I calculated the Young's modulus and elastic constant C11 of 19 crystals that contain titanium with PBE, using the unnamed plane-wave code, and collected the results in the table below.

| crystal | Young's modulus (GPa) | C11 (GPa) |
|---|---|---|
| TiNb3N4 (P-6m2) | 468 | 540.1 |
| Ti3Al2W3C4 (P-3m1) | 349 | 399.8 |
| TiSi5C6 (P3m1) | 252 | 431.0 |
| Ba2TiSnO6 (P4/mmm) | 236 | 262.4 |
| Lu4Ti3O12 (R-3) | 226 | 340.4 |
| LiLaTi2O6 (P4/mmm) | 221 | 321.5 |
| Ti4SiGe (P-6m2) | 198 | 252.3 |
| TiIn2MoO6 (P4/mmm) | 187 | 286.2 |
| TiCo2Mo (Heusler) | 186 | 258.2 |
| ZrTi2Pb3O9 (P-3m1) | 184 | 236.6 |
| TiPtSi (half-Heusler) | 180 | 225.7 |
| LaTi2CuO6 (P4/mmm) | 173 | 318.2 |
| LaTi2AuO6 (P4/mmm) | 168 | 307.1 |
| TiSiC2 (P-4m2) | 166 | 345.7 |
| Ti3Si3N8 (P-6) | 157 | 251.1 |
| TiZn3 (Cu3Au type) | 113 | 124.7 |
| MgTiTlAg (F-43m) | 82 | 98.6 |
| Li2TiF6 (P4_2/mnm) | 69 | 81.0 |
| Cs2TiCl6 (Fm-3m) | 11 | 13.2 |

Most crystals with a higher elastic constant C11 also come out with a higher Young's modulus. Compare TiSiC2 with Ti4SiGe. With 345.7 GPa against 252.3 GPa, TiSiC2 has a higher elastic constant C11, yet its Young's modulus of 166 GPa is lower than the 198 GPa of Ti4SiGe.